# Calculated entropy at 298 K, heat capacity at 300 K and minimum optical phonon frequency of crystals of space group Cmmm that contain aluminium

The table lists the entropy at 298 K, heat capacity at 300 K and minimum optical phonon frequency of 12 crystals of space group Cmmm that contain aluminium, calculated with PBEsol in VASP.

| crystal | entropy at 298 K (J/(K·mol of atoms)) | isobaric heat capacity at 300 K (J/(K·mol of atoms)) | min. optical phonon at Γ (cm⁻¹) |
|---|---|---|---|
| ScAlGa2N4 | 17.19 | 19.39 | 140 |
| ScAlIn2N4 | 20.58 | 20.58 | 101 |
| VAl | 22.77 | 22.50 | 217 |
| Al3Ag | 32.69 | 24.45 | 91 |
| Al3Ni5 | 25.24 | 22.89 | 127 |
| TiAl3 | 24.68 | 23.07 | 103 |
| TaNbAl6 | 23.10 | 22.21 | 146 |
| Al3Cu | 30.13 | 23.98 | 95 |
| NbAl | 26.18 | 23.04 | 171 |
| Al3Pt5 | 34.99 | 24.03 | 45 |
| Al3Pd5 | 31.63 | 23.91 | 55 |
| TiAl2 | 22.36 | 22.46 | 221 |

A higher minimum optical phonon frequency generally goes with a lower entropy at 298 K, although not in every case. NbAl and ScAlIn2N4 run against this tendency. NbAl has the higher minimum optical phonon frequency of the two (171 cm⁻¹ against 101 cm⁻¹), yet its entropy at 298 K is higher (26.18 J/(K·mol of atoms) against 20.58 J/(K·mol of atoms)). A further exception is found for VAl relative to ScAlGa2N4. Its minimum optical phonon frequency of 217 cm⁻¹ is higher than the value of 140 cm⁻¹ for ScAlGa2N4. Its entropy at 298 K, however, is higher, at 22.77 J/(K·mol of atoms) compared with 17.19 J/(K·mol of atoms). In the series Al3Ni5 127 cm⁻¹, Al3Pd5 55 cm⁻¹, Al3Pt5 45 cm⁻¹, one element moves down a group of the periodic table, and the minimum optical phonon frequency falls at each step.